The table lists refractive index, effective hole mass and volume per atom for 8 crystals of four elements. All values were calculated with PBEsol in the unnamed plane-wave code.

| crystal | long-wavelength refractive index | hole mass (mₑ) | volume per atom (Å³) |
|---|---|---|---|
| Ba3ZrSn2O9 (P4/mmm) | 2.199 | 1.828 | 14.21 |
| BaZrAl2O6 (R32) | 2.216 | 1.031 | 10.74 |
| Lu3Si5N9O (Pbcm) | 2.263 | 0.952 | 11.53 |
| SrCu4PbO4 (I-4m2) | 2.852 | 0.802 | 14.48 |
| Mg3Be2CdTe6 (Cm) | 2.602 | 0.402 | 29.27 |
| Zn2AlCuS4 (I-42m) | 2.553 | 0.570 | 18.63 |
| ScAlB2N4 (Pm) | 2.479 | 1.254 | 8.75 |
| Ta2Zn3CdN6 (C2) | 2.990 | 1.234 | 11.89 |

The largest volume per atom in the table belongs to Mg3Be2CdTe6. The smallest belongs to ScAlB2N4. Compare effective hole mass and volume per atom. In most cases, the crystal with the larger effective hole mass has the smaller volume per atom. The tendency does not hold for Ba3ZrSn2O9 and BaZrAl2O6. The effective hole mass is 1.828 mₑ for Ba3ZrSn2O9 and 1.031 mₑ for BaZrAl2O6. The volume per atom is 14.21 Å³ for Ba3ZrSn2O9 and 10.74 Å³ for BaZrAl2O6, so larger for Ba3ZrSn2O9. 3 crystals here contain nitrogen. Their mean volume per atom is 10.72 Å³. For the others, it is 17.47 Å³.